### Crystals that contain tellurium: effective electron mass and effective hole mass

Here we look at 12 crystals that contain tellurium. Their effective electron mass and effective hole mass were calculated in CP2K with PBE, and the table below shows the results. The structures entering these calculations come from an earlier relaxation with LDA. Unlike the other columns, the mean atomic mass was not calculated but simply follows from the formula of each crystal.

```
crystal	structure	mean atomic mass (u)	electron mass (mₑ)	hole mass (mₑ)
K2TeCl6	Fm-3m	46.50	0.449	1.4
Zr2TeSO2	P2_1	62.35	0.909	0.6
KTlTeCl6	F-43m	64.86	0.447	2.3
Zr3HfTe2S2O4	P1	69.62	0.905	0.6
ZrHfTeSO2	P2_1	76.90	0.761	0.6
NaLiZn3Te4	P-43m	81.83	0.102	0.2
NaLiZn3Te4	F-43m	81.83	0.107	0.2
Tl2TeCl6	Fm-3m	83.23	0.445	5.7
Na2Zn3Te4	P-43m	83.61	0.094	0.2
Mg2CdHg2Te5	I-4m2	120.02	0.070	0.2
MgZnCdHg3Te6	P1	130.79	0.035	0.1
CdHg5Te6	C2	156.75	0.276	0.9
```

Of all the crystals here, Zr2TeSO2 has the largest effective electron mass (0.909 mₑ), while MgZnCdHg3Te6 has the smallest (0.035 mₑ). If you plot the mean atomic mass against the effective electron mass, most points follow a falling trend, so a larger effective electron mass usually means a lower mean atomic mass. You can see an exception in CdHg5Te6 and Na2Zn3Te4: CdHg5Te6 has the larger effective electron mass of the two, 0.276 mₑ compared with 0.094 mₑ, and still its mean atomic mass (156.75 u) is higher than that of Na2Zn3Te4 (83.61 u). If we split the table into the 3 crystals that contain sulfur and the remaining ones, the mean effective electron mass is 0.858 mₑ for the first group and 0.225 mₑ for the second.